Computed density of states near the Fermi level and net spin moment per atom for crystals of space group I4/mmm

The table lists the density of states near the Fermi level and net spin moment per atom of 18 crystals of space group I4/mmm, calculated with PBEsol in VASP 6.6.1. Mean atomic mass is included as a quantity fixed by the formula, independent of the calculations.

\begin{tabular}{lrrr}
\hline
crystal & DOS within 0.2 eV of the Fermi level (states/eV per atom) & net moment per atom (μB) & mean atomic mass (u) \\
\hline
TiAg3 & 0.804 & 0.12 & 93 \\
NbRu2N3 & 0.614 & 0.12 & 56 \\
Ni4Ir5 & 1.635 & 0.13 & 133 \\
Cs2CuF4 & 0.148 & 0.14 & 58 \\
Ce2AsO2 & 1.713 & 0.20 & 77 \\
VCu8 & 0.741 & 0.27 & 62 \\
Mn2TlS2 & 0.815 & 0.27 & 76 \\
Mg4MnO5 & 0.054 & 0.47 & 23 \\
TiCo3 & 1.277 & 0.72 & 56 \\
CoNi8 & 1.395 & 0.74 & 59 \\
Ba2Fe2Se2Cl2O & 0.429 & 0.89 & 70 \\
Co6W & 1.177 & 1.23 & 77 \\
GdNi2Si2 & 0.668 & 1.43 & 66 \\
Mn3Cd2O5 & 0.194 & 1.48 & 47 \\
Fe2Co & 1.716 & 1.66 & 57 \\
Mn4Pt5 & 0.827 & 1.78 & 133 \\
FeCo2 & 0.814 & 1.88 & 58 \\
Gd2CuS4 & 0.187 & 1.99 & 72 \\
\hline
\end{tabular}

Within this set, the mean atomic mass shows no consistent dependence on the net spin moment per atom.